**The volume per atom, shear modulus, band gap and formation energy of crystals that contain phosphorus**

My calculations with HSE06 in the unnamed code gave the volume per atom, shear modulus, band gap and formation energy of the 18 crystals that contain phosphorus shown in the table.

```
crystal       structure  volume per atom (Å³)  shear modulus (GPa)  band gap (eV)  formation energy (eV/atom)
Ag3P          ReO3 type                 27.87                 11.8            2.0                      0.1118
Al3CuP2Te2        P-4m2                 23.80                 35.0            1.3                     -0.5843
Ga4Cu2P2Se3S         C2                 21.00                 38.5            1.3                     -0.6007
Ga2CuPSeS        C222_1                 20.47                 39.8            1.5                     -0.6163
Ga4Cu2P2SeS3         C2                 19.96                 41.0            1.5                     -0.6302
Al5InP6            C222                 21.28                 47.9            2.3                     -0.6633
Zn3Si2GeP6           C2                 19.37                 56.0            1.4                     -0.3096
Y2TaP3O            Immm                 19.68                 57.8            0.0                     -1.5105
GaPd5P           P4/mmm                 14.69                 69.9            0.0                     -0.7577
Ag2AsPN4            I-4                 11.84                 72.1            2.7                      0.2362
AlB2SbAsP            Cm                 17.37                 78.1            1.0                     -0.0130
GaRh5P           P4/mmm                 13.75                 97.2            0.0                     -0.6252
GaNi5P           P4/mmm                 11.23                 99.8            0.0                     -0.4832
Ta6As5P           P-62m                 16.92                123.1            0.0                     -0.7868
MoP2               C2/m                 14.28                137.1            0.0                     -0.5766
MoP           NiAs type                 14.11                168.7            0.0                     -0.6872
CrMoP2            P-3m1                 13.00                170.8            0.0                     -0.3805
CrMoP2            P-6m2                 13.00                171.2            0.0                     -0.3774
```

I found the highest shear modulus for CrMoP2 (P-6m2), at 171.2 GPa, while the lowest belongs to Ag3P, at 11.8 GPa. The shear modulus and the volume per atom mostly move in opposite directions: when the shear modulus is higher, the volume per atom is usually smaller.

An example that breaks the pattern is MoP2 compared with Ag2AsPN4. Its shear modulus (137.1 GPa) is higher than that of Ag2AsPN4 (72.1 GPa), and still its volume per atom (14.28 Å³) is larger than the 11.84 Å³ of Ag2AsPN4. MoP and GaNi5P also do not follow the pattern. With 168.7 GPa, MoP has the higher shear modulus of the two (GaNi5P has 99.8 GPa), but its volume per atom is larger: 14.11 Å³ for MoP and 11.23 Å³ for GaNi5P. The 4 crystals that contain molybdenum have a mean shear modulus of 161.9 GPa, while the others have a mean of 62.0 GPa. Calculations of this kind say nothing about whether all of these crystals can be made, and a few of them have only been described on paper.